Crystals of three elements and their calculated minimum direct gaps

For 11 crystals of three elements we calculated the minimum direct gaps with PBEsol, using GPAW 26.7.0, and the results are collected in the table below. Each structure was first relaxed with r2SCAN, and these calculations started from the result. The mean atomic mass is not a result of the calculations but follows directly from the formula.

| crystal | mean atomic mass (u) | minimum direct gap (eV) |
|---|---|---|
| YAlO3 (P3m1) | 32.8 | 2.9 |
| Rb2SiF6 (Fm-3m) | 34.8 | 7.3 |
| TaNbO5 (Pm) | 50.6 | 2.4 |
| Cd2Sn3O8 (C2/m) | 54.5 | 1.2 |
| RbReO4 (I4_1/a) | 55.9 | 4.1 |
| ZnBe2Br6 (C222) | 62.5 | 3.4 |
| Ca3SnSe4 (Pmmm) | 69.4 | 1.4 |
| Cs3PtF5 (P4/mbm) | 76.5 | 2.7 |
| MgCd2Se3 (P3m1) | 81.0 | 0.8 |
| AlGaTe2 (I4/mcm) | 88.0 | 0.3 |
| TaTlS3 (Pnma) | 96.3 | 0.5 |

Rb2SiF6 stands out with the largest minimum direct gap, 7.3 eV, whereas the smallest value, 0.3 eV, is found for AlGaTe2. On the whole, crystals with a higher mean atomic mass tend to have a smaller minimum direct gap, although the trend is not without exceptions. ZnBe2Br6 and TaNbO5 go against this tendency: with a mean atomic mass of 62.5 u, ZnBe2Br6 exceeds TaNbO5 (50.6 u) in this respect, yet its minimum direct gap, 3.4 eV, is larger than that of TaNbO5, 2.4 eV.